### Outward shift of the neighbours and maximum shift of a host atom of point defects in crystals that contain nitrogen

Calculations with PBEsol in VASP 6.6.1 gave the outward shift of the neighbours and maximum shift of a host atom listed here for 12 point defects in crystals that contain nitrogen.

```
crystal,crystal structure,defect,mean outward shift of neighbours (Å),max. shift of a host atom (Å)
AlIn5N6,P3m1,"In vacancy (site 2 of 5), cell of 35 atoms",0.186,0.3
Y2Sc3N5,R-3m,"Sc vacancy (site 2 of 2), cell of 29 atoms",0.175,0.2
TiMo3CN3,P3m1,"Mo vacancy (site 2 of 3), cell of 31 atoms",0.075,0.3
ZrHf6InN8,Fm-3m,"Hf vacancy, cell of 31 atoms",0.066,0.1
ZrHfN2,P-6m2,"Zr-on-Hf antisite, cell of 36 atoms",0.022,0.0
LiTa2InN4,I-4m2,"Li-on-In antisite, cell of 32 atoms",-0.008,0.2
WMo3N4,P-6m2,"N vacancy (next to 3 Mo and 3 W), cell of 31 atoms",-0.015,0.0
ZnSiN2,P3m1,"Zn vacancy, −0.75% biaxial strain in the (0001) plane, cell of 35 atoms",-0.015,0.1
Zr2AlN,P6_3/mmc,"Al vacancy, cell of 31 atoms",-0.016,0.1
Sc2InN3,C2/m,"Sc-on-In antisite, cell of 24 atoms",-0.051,0.1
Hf3Si3N8,R3,"Si-on-Hf antisite, cell of 28 atoms",-0.219,0.4
Ga8As7N,R3,"Ga vacancy (site 3 of 4), cell of 31 atoms",-0.283,0.9
```

Sorting the crystals by outward shift of the neighbours reveals no clear pattern in the maximum shift of a host atom.